### Degree of spin polarisation near the Fermi level and formation energy of crystals of space group Im-3m

Using GPAW 26.7.0 with PBEsol, we calculated the degree of spin polarisation near the Fermi level and formation energy of 10 crystals of space group Im-3m. The table summarises these values.

```
crystal,degree of spin polarisation (%),formation energy (eV/atom)
Ti3Ru5,15.27,-0.380
Al5Co3,8.75,-0.347
Ti3Co5,57.81,-0.274
Fe7W,6.74,0.023
FeMo7,14.38,0.061
Mn3Co5,4.15,0.067
Fe7Ru,42.30,0.070
Mn3Fe5,52.22,0.085
Co3Cu5,67.61,0.253
PtRu7,0.93,0.627
```

The highest degree of spin polarisation near the Fermi level in the table belongs to Co3Cu5 (67.61 %). The lowest degree of spin polarisation near the Fermi level belongs to PtRu7 (0.93 %). The formation energy does not follow the degree of spin polarisation near the Fermi level in any clear way across this table.